Calculated longitudinal speed of sound, Debye temperature and bulk modulus of 14 crystals that contain caesium (MACE-MPA-0, MACE 0.3.16).

```
crystal,longitudinal speed of sound (km/s),elastic Debye temperature (K),bulk modulus (GPa)
CsLiTaNbO6 (R3m),4.51,284.42,88
CsCaYTe3 (Cmcm),2.52,133.18,16
Cs2NbSbO6 (Fm-3m),6.28,509.87,134
Cs2HfCl6 (Fm-3m),1.81,104.72,6
Cs4MnCoS4 (I222),2.66,140.79,18
CsSbO3 (cubic perovskite),5.25,433.50,93
Cs2AlAuI6 (P4/mmm),2.43,124.12,18
CsCaI3 (Cmcm),2.35,118.75,13
CsKSnCl6 (F-43m),2.19,132.95,7
Cs2BrCl (P4/mmm),2.38,122.62,14
CsCdBr3 (cubic perovskite),2.97,164.26,23
Cs2Pd2PtSe4 (Fmmm),2.19,117.31,19
Cs3RbPb4Br12 (Pm),1.99,103.73,11
CsScWMoO8 (P3m1),3.43,245.79,22
```

On the whole, the longitudinal speed of sound is higher where the Debye temperature is higher. CsKSnCl6 is an exception: its Debye temperature is higher than that of Cs2BrCl (132.95 K against 122.62 K), yet its longitudinal speed of sound is lower (2.19 km/s against 2.38 km/s). For the 4 crystals that contain oxygen, the Debye temperature averages 368.39 K. The remaining crystals average 126.24 K. Of all entries, Cs2NbSbO6 has the highest Debye temperature and Cs3RbPb4Br12 the lowest Debye temperature, at 509.87 K and 103.73 K.

Calculations of this kind cannot tell whether each crystal can be made, and some of them exist only on paper.